Density and volume per atom computed for crystals of space group I4/mmm

For 9 crystals of space group I4/mmm, the density and volume per atom were calculated with PBE+D3 in CP2K 2026.2 and are given in the table. Mean atomic masses are taken from the chemical formula and are not results of the calculations.

```
crystal,mean atomic mass (u),density (g/cm³),volume per atom (Å³)
Sr2MgCu2Bi2O8,58.17,6.796,14.2
La2CuO4,57.91,6.620,14.5
Zn2Ga,66.83,7.162,15.5
Na2HgO2,55.71,5.797,16.0
BaCu2S2,65.71,5.730,19.0
Bi2SeO2,105.79,9.196,19.1
Bi2TeO2,115.51,9.197,20.9
GaIn2,99.79,6.901,24.0
BaAu2Se2,137.84,9.531,24.0
```

The density ranges from 5.730 g/cm³ for BaCu2S2 to 9.531 g/cm³ for BaAu2Se2. Crystals with a higher mean atomic mass tend to have a higher density as well. This does not hold for BaCu2S2 and La2CuO4. The mean atomic mass of BaCu2S2 is higher, 65.71 u against 57.91 u, while its density is lower, 5.730 g/cm³ against 6.620 g/cm³. The atoms of BaCu2S2 occupy more volume than those of La2CuO4 (19.0 Å³ against 14.5 Å³). This is why BaCu2S2 is the less dense crystal, even though its atoms are heavier. Averaged over the 3 crystals that contain copper, the density is 6.382 g/cm³. Over the other crystals it is 7.964 g/cm³.